Using VASP with LDA, we computed mean nearest-neighbour distance and formation energy for 10 crystals that contain molybdenum. The values follow.

```
crystal,mean nearest-neighbour distance (Å),formation energy (eV/atom)
Cr3MoO12 (I4mm),1.6832,-1.8637
MoGeO4 (Cmmm),1.8879,-2.1439
VMoN2 (P3m1),2.0776,-1.1986
Ba4Cr2WMoO12 (I4/mmm),2.0947,-2.8613
WMoS6 (P4/mmm),2.3042,-0.1272
W2MoSi6 (C222),2.5467,-0.4320
TaMoSi3Ge (P4mm),2.6257,-0.4449
TiIrWMo (F-43m),2.6745,-0.3318
NbWMo (Fmm2),2.7010,-0.0750
NbWMo (P-3m1),2.7365,-0.0640
```

The highest formation energy belongs to NbWMo (P-3m1) (-0.0640 eV/atom), the lowest to Ba4Cr2WMoO12 (-2.8613 eV/atom). Broadly, a crystal with a larger mean nearest-neighbour distance also has a higher formation energy. One case against the tendency is Ba4Cr2WMoO12 versus Cr3MoO12: mean nearest-neighbour distance 2.0947 Å against 1.6832 Å, but formation energy -2.8613 eV/atom against -1.8637 eV/atom, so the formation energy of Ba4Cr2WMoO12 is lower.